Consider the following 13 crystals of two elements. Their maximum zone-centre phonon frequency without LO shift and formation energy were calculated using MACE at the MACE-MPA-0 level, and the results are given in the table. The mean atomic mass is simply worked out from the formula, and so stands apart from the calculated values.

```
crystal            mean atomic mass (u)  max. phonon at Γ, no LO shift (cm⁻¹)  formation energy (eV/atom)
CoPt (CsCl type)                    127                                   173                        0.08
Ta2Te5 (I4/mmm)                     143                                   214                        0.16
AgMo (CsCl type)                    102                                   175                        0.96
Nb2C (CdI2 type)                     66                                   550                       -0.53
Si11Sn (P3m1)                        36                                   423                        0.06
Fe5Cu3 (I4/mmm)                      59                                   264                        0.14
CoB (NiAs type)                      35                                   736                       -0.26
ErLu (WC type)                      171                                    94                        0.00
Mg2Pd (P6_222)                       52                                   266                       -0.52
HfV (WC type)                       115                                    96                        0.34
CaSi2 (CdI2 type)                    32                                   388                       -0.38
CuMo (P4/mmm)                        80                                   225                        0.23
ZrHf (WC type)                      135                                    82                        0.00
```

The maximum zone-centre phonon frequency without LO shift is highest for CoB (736 cm⁻¹) and lowest for ZrHf (82 cm⁻¹). The mean atomic mass and the maximum zone-centre phonon frequency without LO shift broadly move in opposite directions: the crystals with a higher mean atomic mass are, for the most part, those with a lower maximum zone-centre phonon frequency without LO shift. Compare Ta2Te5 with HfV. The mean atomic mass of Ta2Te5 is higher (143 u against 115 u), while its maximum zone-centre phonon frequency without LO shift is higher (214 cm⁻¹ against 96 cm⁻¹).